## Films with (100) faces and their surface energy and mean nearest-neighbour distance

Here we have 16 films with (100) faces, and for each of them the surface energy and mean nearest-neighbour distance as calculated with PBEsol. The calculations were run in VASP 6.6.1.

| crystal | crystal structure | film | surface energy (J/m²) | mean nearest-neighbour distance (Å) |
|---|---|---|---|---|
| Ag2Se(100) | Cmcm | 9.2 Å | 0.2 | 2.53 |
| CoP(100) | Pnma | 5.0 Å | 2.4 | 2.17 |
| CeBiS2O(100) | P4/nmm | 4.0 Å | 0.4 | 2.41 |
| CuBiSeO(100) | P4/nmm | 9.7 Å | 0.6 | 2.30 |
| NiPdSiGe(100) | Pmn2_1 | 6.9 Å | 1.6 | 2.32 |
| HfGeO4(100) | I-4m2 | 5.7 Å | 0.9 | 1.86 |
| Cr2SbAs(100) | Pmn2_1 | 5.5 Å | 1.4 | 2.50 |
| TaP2(100) | C2/m | 11.6 Å | 2.6 | 2.41 |
| Ag3Sn(100) | Pmmn | 4.8 Å | 0.8 | 2.91 |
| HfO2(100) | I4_1/amd | 7.9 Å | 1.1 | 1.98 |
| NbWSi4(100) | Cmmm | 9.1 Å | 2.4 | 2.58 |
| Hf4CN(100) | Cmmm | 7.5 Å | 2.6 | 2.21 |
| Ni3Sb(100) | Pmmn | 4.2 Å | 1.4 | 2.49 |
| YSc2InN4(100) | I-4m2 | 4.6 Å | 1.0 | 2.17 |
| Mg5ZnO6(100) | C2/m | 19.0 Å | 1.0 | 2.10 |
| KLiZnS2(100) | I-4m2 | 7.8 Å | 0.5 | 2.48 |

In this set, the mean nearest-neighbour distance does not follow the surface energy in any recognisable way. The mean surface energy is 0.8 J/m² for the 5 crystals that contain oxygen and 1.5 J/m² for all the others.